# Results for films with (100) faces: work function and density of states near the Fermi level

The table lists the work function and density of states near the Fermi level of 12 films with (100) faces, which I calculated with PBEsol in CP2K. The geometries used here had been relaxed with PBE in advance.

```
crystal         crystal structure    film  work function (eV)  DOS within 0.2 eV of the Fermi level (states/eV per atom)
Pt3W(100)                  I4/mmm   5.9 Å                5.42                                                       1.01
TaMoN(100)                 P4/nmm   6.2 Å                3.95                                                       0.70
Ru2SbP(100)                Pmn2_1   7.9 Å                4.79                                                       0.79
Co2NiSi6(100)              I4/mmm   7.6 Å                5.08                                                       0.54
MnCrB8(100)                  C2/m   8.1 Å                5.61                                                       0.27
IrO2(100)                  rutile   4.5 Å                6.09                                                       0.96
ZrGa3(100)                 I4/mmm   3.9 Å                3.97                                                       0.72
BaAgRhAs2(100)              I-4m2   4.4 Å                4.34                                                       0.55
Pt3Te2Se4(100)               C2/m  13.4 Å                5.27                                                       0.39
CoMoSi(100)                  Pnma  12.1 Å                4.88                                                       0.96
CoIrSiGe(100)                P2_1   9.3 Å                4.65                                                       0.83
WAs2(100)                    C2/m   4.0 Å                4.57                                                       0.58
```

Knowing the density of states near the Fermi level of a crystal here says little about its work function. At the top of the range in density of states near the Fermi level is Pt3W(100) with 1.01 states/eV per atom, at the bottom MnCrB8(100) with 0.27 states/eV per atom.